## Crystals that contain arsenic: effective electron mass, effective hole mass and mean nearest-neighbour distance

The table lists the effective electron mass, effective hole mass and mean nearest-neighbour distance of 8 crystals that contain arsenic. All values were calculated with PBE in the unnamed code.

```
crystal             electron mass (mₑ)  hole mass (mₑ)  mean nearest-neighbour distance (Å)
Al5GaAs3P3 (P31m)                0.347            0.31                               2.4125
AlBAsN (P3m1)                    0.256            0.32                               1.8031
Al2In2AsP3 (Cm)                  0.098            0.20                               2.4549
Al3Ga2InAs6 (P1)                 0.060            0.16                               2.4899
AlGa2As2P (P3m1)                 0.059            0.13                               2.4359
Al5Ga4In3As12 (P1)               0.045            0.13                               2.4985
AlIn3As2P2 (Pmm2)                0.037            0.08                               2.5260
Zn2SiGeAs4 (I-4)                 0.032            0.08                               2.4257
```

In most pairs of crystals, the one with the larger effective hole mass also had the larger effective electron mass. Not every pair followed it. AlBAsN had a larger effective hole mass than Al5GaAs3P3 (0.32 mₑ against 0.31 mₑ), but an effective electron mass of 0.256 mₑ, which was smaller than the 0.347 mₑ of Al5GaAs3P3. Calculations of this kind do not show whether a crystal can be made, and some of the crystals here exist only on paper.